### Results for point defects in crystals that contain lithium: maximum atomic spin moment and maximum shift of a host atom

For 13 point defects in crystals that contain lithium, the maximum atomic spin moment and maximum shift of a host atom were calculated with r2SCAN using the unnamed code. The results are collected in the following table.

```
crystal          crystal structure                                             defect  max. spin moment of an atom (μB)  max. shift of a host atom (Å)
Li4Nb3Mn3Te2O16                 Cm  Mn-on-Li antisite (site 4 of 4), cell of 28 atoms                             4.099                           0.20
Li2MnN2                      P-3m1                        N vacancy, cell of 44 atoms                             2.941                           0.06
LiRuBi2O6                   P2_1/c                       Li vacancy, cell of 39 atoms                             1.621                           0.25
Li6PBrO5                     F-43m                   O interstitial, cell of 53 atoms                             1.407                           0.15
LiGe2N3                     Cmc2_1                       Ge vacancy, cell of 35 atoms                             1.130                           0.22
LiBiO3                         R-3                       Bi vacancy, cell of 39 atoms                             0.748                           0.35
Li2CuWMoO8                      P1  Cu-on-Li antisite (site 2 of 2), cell of 26 atoms                             0.512                           0.08
Li3BiO4                       P2/c         Li vacancy (site 2 of 3), cell of 31 atoms                             0.189                           0.26
LiAlO2                    P4_12_12                       Li vacancy, cell of 31 atoms                             0.169                           0.14
Cs2LiYCl6                    Fm-3m                       Cl vacancy, cell of 29 atoms                             0.145                           0.19
NaLiNb2O6                       R3                       Li vacancy, cell of 39 atoms                             0.091                           0.15
LiF                      rock salt                       Li vacancy, cell of 53 atoms                             0.090                           0.10
NaLi3H4                      Pm-3m                       Na vacancy, cell of 31 atoms                             0.059                           0.11
```

At the two ends of the range in maximum shift of a host atom are the N vacancy in Li2MnN2, with 0.06 Å, and the Bi vacancy in LiBiO3, with 0.35 Å. Sorting the crystals by maximum atomic spin moment does not bring out any consistent trend in the maximum shift of a host atom.